For 15 crystals of space group P4mm, the formation energy, shear modulus and transverse speed of sound were calculated with MACE-MPA-0, using MACE. The results are given in the table below. The mean atomic masses are obtained from the formulas, not from the calculations.

| crystal | formation energy (eV/atom) | mean atomic mass (u) | shear modulus (GPa) | transverse speed of sound (km/s) |
|---|---|---|---|---|
| TiTaNb2 | 0.038 | 103.66 | 12.20 | 1.1 |
| Ta3W3N4 | -0.657 | 115.04 | 96.82 | 2.4 |
| K2Ca2SbAs | -0.828 | 59.17 | 12.37 | 2.1 |
| TiCo3Ru3Mo | -0.108 | 77.98 | 99.96 | 3.2 |
| WMoSi2Ge2 | -0.220 | 80.20 | 149.38 | 4.0 |
| FeCo3Ni3Pt | -0.041 | 75.48 | 97.61 | 3.0 |
| Fe2Co3Pt3 | -0.117 | 109.22 | 93.50 | 2.6 |
| MnNi9PdPt | -0.043 | 73.72 | 90.83 | 3.0 |
| Al3CoNiRu | -0.646 | 49.94 | 100.46 | 3.9 |
| AlNiCuRu | -0.087 | 62.57 | 65.20 | 2.8 |
| Al2CuRu | -0.500 | 54.64 | 83.45 | 3.5 |
| Ti3Ta2CuRu4 | -0.467 | 97.33 | 67.77 | 2.5 |
| NiPd | 0.015 | 82.56 | 68.89 | 2.6 |
| Ta4PBr | -0.299 | 139.11 | 33.64 | 1.7 |
| Mn6ZnHgCN | -0.100 | 62.16 | 76.03 | 3.0 |

The shear modulus ranges from 12.20 GPa for TiTaNb2 to 149.38 GPa for WMoSi2Ge2. The table shows a tendency for the transverse speed of sound to be higher in crystals whose shear modulus is higher. One exception concerns Ta3W3N4 and AlNiCuRu. The shear modulus is higher for Ta3W3N4 (96.82 GPa) than for AlNiCuRu (65.20 GPa), while the transverse speed of sound of Ta3W3N4, at 2.4 km/s, is lower than that of AlNiCuRu, at 2.8 km/s.